We calculated the density, volume per atom and effective electron mass of 9 crystals that contain oxygen. The calculations used vdW-DF-cx and were run in SIESTA.

| crystal | structure | density (g/cm³) | volume per atom (Å³) | electron mass (mₑ) |
|---|---|---|---|---|
| CrMoO6 | Amm2 | 3.7 | 13.73 | 0.85 |
| CaO2 | I4/mmm | 3.3 | 12.13 | 1.51 |
| HfSiO4 | Cmmm | 7.3 | 10.25 | 0.51 |
| TiSn3O8 | I-42m | 6.5 | 11.32 | 0.32 |
| LuBO3 | R-3c | 6.9 | 11.28 | 0.46 |
| Mg3Cd2O5 | I4/mmm | 5.5 | 11.40 | 0.22 |
| MgGeO2 | P4mm | 3.6 | 14.99 | 0.82 |
| TaPb2BiO6 | Pmm2 | 8.9 | 16.87 | 0.52 |
| GaBO3 | R-3c | 4.9 | 8.76 | 0.54 |

CaO2 has the largest effective electron mass in the table, 1.51 mₑ. Mg3Cd2O5 has the smallest, 0.22 mₑ. In general, a higher density goes with a smaller effective electron mass. TaPb2BiO6 and Mg3Cd2O5 break the tendency. With 8.9 g/cm³, TaPb2BiO6 has a higher density than Mg3Cd2O5, which has 5.5 g/cm³. Yet the effective electron mass of TaPb2BiO6, 0.52 mₑ, is larger than that of Mg3Cd2O5, 0.22 mₑ. HfSiO4 and TiSn3O8 form one more exception. The density is higher for HfSiO4 (7.3 g/cm³) than for TiSn3O8 (6.5 g/cm³). The effective electron mass, however, is larger for HfSiO4. It is 0.51 mₑ, compared with 0.32 mₑ for TiSn3O8.